Below are maximum atomic spin moment and gap between filled and empty levels for 6 point defects in crystals that contain oxygen. Every value is a calculated result. The calculations used r2SCAN+D4 and were run in the unnamed plane-wave code. The structures used here come from a prior relaxation with PBEsol.

```
crystal,crystal structure,defect,max. spin moment of an atom (μB),gap between filled and empty levels (eV)
LuGaO3,Cm,"Ga vacancy (4-fold site), cell of 29 atoms",0.5,0.000
Gd2O3,Ia-3,"N-doped, cell of 40 atoms",6.9,0.950
AlGa2InO6,Cm,"Ga vacancy (6-fold site), cell of 29 atoms",0.7,0.056
Zn3CdSO3,Pm,"Ag-doped, +1.5% biaxial strain in the (001) plane, cell of 32 atoms",0.3,0.276
GaInO3,R3,25% Zn,0.1,0.000
MgZnO2,R-3m,"Zn vacancy, −1.5% biaxial strain in the (0001) plane, cell of 27 atoms",0.1,0.000
```

Averaged over the 3 crystals that contain gallium, the gap between filled and empty levels is 0.019 eV. Averaged over the others, it is 0.409 eV. As a rule, the gap between filled and empty levels is larger in crystals whose maximum atomic spin moment is larger. Compare the Ga vacancy in LuGaO3 with Ag-doped Zn3CdSO3. The maximum atomic spin moment is 0.5 μB for the Ga vacancy in LuGaO3 and 0.3 μB for Ag-doped Zn3CdSO3, so it is larger for the Ga vacancy in LuGaO3. The gap between filled and empty levels is 0.000 eV for the Ga vacancy in LuGaO3 and 0.276 eV for Ag-doped Zn3CdSO3, which is smaller for the Ga vacancy in LuGaO3.